The values in the table below are the minimum direct gaps of 11 crystals of space group Pnma, calculated with HSE06@PBE using GPAW 26.7.0. I should add that the structures used here had already been relaxed with PBE. Unlike the other columns, the mean atomic mass was not calculated but simply taken from the formula.

\begin{tabular}{lrr}
\hline
crystal & mean atomic mass (u) & minimum direct gap (eV) \\
\hline
In2O3 & 55.5 & 0.601 \\
CaH2 & 14.0 & 5.032 \\
Li3PO4 & 14.5 & 7.582 \\
BaZrS3 & 64.9 & 2.115 \\
LaYO3 & 55.2 & 7.075 \\
WPb2O5 & 84.8 & 3.104 \\
LaLuO3 & 72.4 & 7.269 \\
SrH2 & 29.9 & 4.957 \\
LiNbO3 & 29.6 & 4.150 \\
PbCO3 & 53.4 & 4.852 \\
BaCl2 & 69.4 & 6.444 \\
\hline
\end{tabular}

In this set of crystals, knowing the minimum direct gap tells you little about the mean atomic mass.